The table below lists 11 gallium-doped crystals with their density of states near the Fermi level and substitution energy. All of these values come from PBE calculations run in VASP.

```
crystal    crystal structure                      defect  DOS within 0.4 eV of the Fermi level (states/eV per atom)  substitution energy (eV)
Si5GeSnC5               P3m1  Ga-doped, cell of 48 atoms                                                        0.1                     0.451
Si2Ge5Sn                P3m1  Ga-doped, cell of 32 atoms                                                        0.1                    -0.246
BeGeAs2                  R3m  Ga-doped, cell of 28 atoms                                                        0.1                    -0.068
Al3Pt2                 P-3m1  Ga-doped, cell of 30 atoms                                                        0.2                     0.709
InPd5As               P4/mmm  Ga-doped, cell of 28 atoms                                                        0.3                    -0.063
CoNiSi4               P4/mmm  Ga-doped, cell of 24 atoms                                                        0.3                     3.770
Cu4SbAs                 P4mm  Ga-doped, cell of 24 atoms                                                        0.3                    -0.059
Al4Cu3                  C2/m  Ga-doped, cell of 35 atoms                                                        0.3                     0.176
Sc6In2CN               Fm-3m  Ga-doped, cell of 40 atoms                                                        0.3                    -0.056
CaAg                    Cmcm  Ga-doped, cell of 24 atoms                                                        0.6                    -0.080
V6FeNi                  Pm-3  Ga-doped, cell of 32 atoms                                                        1.1                     0.167
```

Knowing the substitution energy of a crystal here doesn't let you guess its density of states near the Fermi level. There is no clear pattern between them. The substitution energy is highest for Ga-doped CoNiSi4 (3.770 eV) and lowest for Ga-doped Si2Ge5Sn (-0.246 eV). If we split the table, the 3 crystals that contain silicon average 1.325 eV in substitution energy, and the others average 0.091 eV. The energies refer to neutral defects, where atoms are exchanged with the pure elements.